The c-axis Drude plasma energy and formation energy shown here were calculated for 7 crystals that contain copper with SIESTA at the LDA level.

```
crystal            c-axis Drude plasma energy (eV)  formation energy (eV/atom)
CuAgRu (P3m1)                                5.055                       0.360
CuAuSn2 (P-3m1)                              7.093                      -0.079
In2CuAu (P-3m1)                              7.899                      -0.080
CuPt (R-3m)                                  5.157                      -0.137
CuPt2 (CdI2 type)                            6.522                      -0.079
Al2Cu (CdI2 type)                            6.345                      -0.083
AlCuAg (P3m1)                                8.332                      -0.023
```

Compared crystal by crystal, c-axis Drude plasma energy and formation energy follow no recognizable pattern. The highest c-axis Drude plasma energy belongs to AlCuAg with 8.332 eV, the lowest c-axis Drude plasma energy to CuAgRu with 5.055 eV.